This table collects 9 crystals that contain tin. Their mean nearest-neighbour distance and density of states near the Fermi level were calculated with the unnamed code at the r2SCAN level. Keep in mind that the mean atomic mass comes from the chemical formula, not from the calculations.

\begin{tabular}{lrrrr}
\hline
crystal & structure & mean atomic mass (u) & mean nearest-neighbour distance (Å) & DOS within 0.2 eV of the Fermi level (states/eV per atom) \\
\hline
Rh3Sn2S2 & R-3m & 87 & 2.4417 & 0.61 \\
Si3Sn2 & R-3m & 64 & 2.5090 & 0.10 \\
Ge3Sn & P-4m2 & 84 & 2.5297 & 0.03 \\
Ni3Sn & P6\_3/mmc & 74 & 2.5388 & 0.58 \\
Si3GeSn2 & F222 & 66 & 2.6442 & 0.37 \\
ZnAu2SnTe4 & I-42m & 136 & 2.7090 & 0.12 \\
LiScAuSn & F-43m & 92 & 2.8852 & 0.50 \\
LaPtSn & half-Heusler & 151 & 2.9725 & 1.86 \\
Ag3Sn4 & Amm2 & 114 & 2.9729 & 0.34 \\
\hline
\end{tabular}

There is a general trend in the table for the mean nearest-neighbour distance to be larger where the mean atomic mass is higher. One exception is Rh3Sn2S2. Its mean atomic mass is higher than that of Si3GeSn2 (87 u against 66 u), yet its mean nearest-neighbour distance is smaller (2.4417 Å against 2.6442 Å).